The distance to the site's neighbours, density of states near the Fermi level and change in volume per atom of 14 point defects in crystals that contain tantalum were calculated with r2SCAN in VASP and are gathered in the table that follows.

\begin{tabular}{lrrrrr}
\hline
crystal & crystal structure & defect & mean distance to neighbours (Å) & DOS within 0.4 eV of the Fermi level (states/eV per atom) & change in volume (\%) \\
\hline
BaTaO3 & R-3m & 25\% La, −2\% biaxial strain in the (111) plane & 2.2723 & 0.272 & 6.87 \\
Ta2N & P-31m & 16.7\% Sb & 2.5967 & 0.320 & 6.06 \\
TaWO4 & Cmmm & Cl-doped, cell of 24 atoms & 2.3581 & 0.439 & 4.06 \\
HfTa2Nb4N7 & C2/m & Bi-doped, cell of 42 atoms & 2.3626 & 0.287 & 2.87 \\
TaNbS8 & P422 & 12.5\% Se & 2.3229 & 0.229 & 2.57 \\
TaWN2 & Pmm2 & 12.5\% Sb & 2.3788 & 0.324 & 2.47 \\
TaNbCN & P-6 & 11.1\% P & 2.3984 & 0.253 & 2.32 \\
TaWMoP3 & P3m1 & Zr-doped, cell of 24 atoms & 2.5838 & 0.378 & 1.29 \\
Ta5NbN6 & P-62m & 16.7\% C & 2.1470 & 0.122 & 1.03 \\
TaC & rock salt & Na-doped, cell of 54 atoms & 2.3035 & 0.264 & 0.23 \\
Ta2C & CdI2 type & O-doped, cell of 27 atoms & 2.2422 & 0.318 & -0.29 \\
TaNb3V2N6 & P3m1 & 11.1\% W & 2.1753 & 0.115 & -0.42 \\
Ta3Al5 & P4/mmm & 10\% Si & 2.8215 & 0.423 & -0.86 \\
TaNb2Ru2W & P4mm & V-doped, cell of 24 atoms & 2.7296 & 0.876 & -1.13 \\
\hline
\end{tabular}

On the whole, the density of states near the Fermi level follows the distance to the site's neighbours. Where the distance to the site's neighbours is larger, the density of states near the Fermi level is usually higher too. Compare Ta2N with 16.7% Sb with Cl-doped TaWO4. The former has the larger distance to the site's neighbours, 2.5967 Å against 2.3581 Å, but its density of states near the Fermi level is lower, 0.320 states/eV per atom against 0.439 states/eV per atom. TaNbCN with 11.1% P is also an exception when set beside O-doped Ta2C, because its distance to the site's neighbours of 2.3984 Å is larger than the 2.2422 Å of O-doped Ta2C while its density of states near the Fermi level of 0.253 states/eV per atom is lower than the 0.318 states/eV per atom of O-doped Ta2C.